### Effective electron mass and volume per atom of crystals that contain magnesium

The effective electron mass and volume per atom below are computed values. We got them with PBE in CP2K 2026.2, for 8 crystals that contain magnesium.

| crystal | electron mass (mₑ) | volume per atom (Å³) |
|---|---|---|
| SrMgFeH6 (F-43m) | 0.9 | 9.628 |
| CaMgTi2O6 (Imm2) | 0.9 | 11.033 |
| MgZnSiO4 (C2/m) | 0.4 | 11.096 |
| MgCdGe2O6 (R3) | 0.2 | 11.147 |
| Mg4ZrHfO8 (C2/m) | 1.2 | 12.173 |
| MgZnO2 (P-4m2) | 0.2 | 12.517 |
| KLaMgMoO6 (F-43m) | 1.1 | 12.687 |
| MgPbC2N4 (C2/m) | 0.4 | 14.366 |

Compare the effective electron mass with the volume per atom. There's no clear pattern in this table. The volume per atom runs from 9.628 Å³ for SrMgFeH6 up to 14.366 Å³ for MgPbC2N4.